We calculate the maximum gap near the Fermi level and distance to the site's neighbours of 10 point defects in crystals that contain selenium with r2SCAN+D3(BJ), using the unnamed plane-wave code, and collect the results in the table below.

```
crystal,crystal structure,defect,max. gap near the Fermi level (eV),mean distance to neighbours (Å)
BiSb3Te5Se,R3m,"I-doped, cell of 40 atoms",0.223,3.220
Sb2TeSe2,R3m,"Bi-doped, cell of 35 atoms",0.530,2.954
WSeS,C2/m,"Te-doped, cell of 24 atoms",1.091,2.706
WMoSe2S2,P3m1,"Te-doped, cell of 48 atoms",0.694,2.691
Ga3Se2S,P3m1,"Te-doped, cell of 36 atoms",1.366,2.606
Cu2ZnSnSe4,I-4,"Cl-doped, cell of 40 atoms",0.364,2.593
SrYCuSe3,Cmcm,16.7% Pd,1.297,2.585
Mo4TeSe4S3,Pm,"As-doped, cell of 24 atoms",0.376,2.523
WMo3Se3S5,Pm,"V-doped, cell of 24 atoms",0.670,2.379
InSe,P6_3/mmc,"C-doped, cell of 32 atoms",0.451,2.146
```

- We find no clear link between distance to the site's neighbours and maximum gap near the Fermi level in these data.
- Averaging the maximum gap near the Fermi level gives 0.376 eV over the 3 crystals that contain tellurium and 0.848 eV over the others.
- Compare Cl-doped Cu2ZnSnSe4 and SrYCuSe3 with 16.7% Pd: almost equal in distance to the site's neighbours (2.593 Å, 2.585 Å), they part clearly in maximum gap near the Fermi level (0.364 eV, 1.297 eV).